Below are 12 films that contain magnesium. Their minimum direct gap, ionisation energy and electron affinity were computed at the PBE level with GPAW 26.7.0 with local orbitals.

| crystal | crystal structure | film | minimum direct gap (eV) | ionisation energy (eV) | electron affinity (eV) |
|---|---|---|---|---|---|
| CaMg2Bi2(11-20) | P-3m1 | 4.8 Å | 1.31 | 4.53 | 3.2 |
| MgZnO2(10-10) | R-3m | 5.3 Å | 0.98 | 4.89 | 3.9 |
| Mg2AsI(11-20) | R3m | 4.4 Å | 2.36 | 5.30 | 3.2 |
| MgSnPb4S6(110) | P2/m | 7.2 Å | 1.50 | 5.01 | 3.6 |
| MgTe(110) | zinc blende | 4.6 Å | 3.06 | 6.02 | 3.0 |
| MgZnF4(100) | Cmmm | 13.4 Å | 4.25 | 8.98 | 4.9 |
| MgPbTeSe(11-20) | R3m | 8.5 Å | 1.76 | 5.07 | 3.5 |
| MgSnAs2(110) | I-42d | 4.3 Å | 1.29 | 5.37 | 4.1 |
| Mg2Pb(110) | antifluorite | 4.9 Å | 0.23 | 3.60 | 3.4 |
| Mg2SeS(11-20) | P3m1 | 10.4 Å | 2.97 | 6.39 | 3.4 |
| MgSiO3(100) | C2/m | 15.6 Å | 2.99 | 6.54 | 3.6 |
| MgCdSeS(11-20) | P3m1 | 4.2 Å | 2.88 | 6.29 | 3.4 |

Look at the column for the minimum direct gap. Its largest entry, 4.25 eV, is that of MgZnF4(100). Its smallest entry, 0.23 eV, is that of Mg2Pb(110). Compare any two crystals in the table. In most cases, the one with the larger minimum direct gap also has the higher ionisation energy.

An exception to the trend: MgSnPb4S6(110) has a larger minimum direct gap than MgSnAs2(110) (1.50 eV against 1.29 eV), but a lower ionisation energy (5.01 eV against 5.37 eV). We find the same kind of exception for MgTe(110) and Mg2SeS(11-20). Here MgTe(110) has the larger minimum direct gap, 3.06 eV compared with 2.97 eV. Its ionisation energy should then follow the tendency. Instead, the ionisation energy of MgTe(110) is lower, at 6.02 eV compared with 6.39 eV for Mg2SeS(11-20). The mean minimum direct gap depends on the group. It is 1.16 eV for the 3 crystals that contain lead. It is 2.45 eV for those that do not.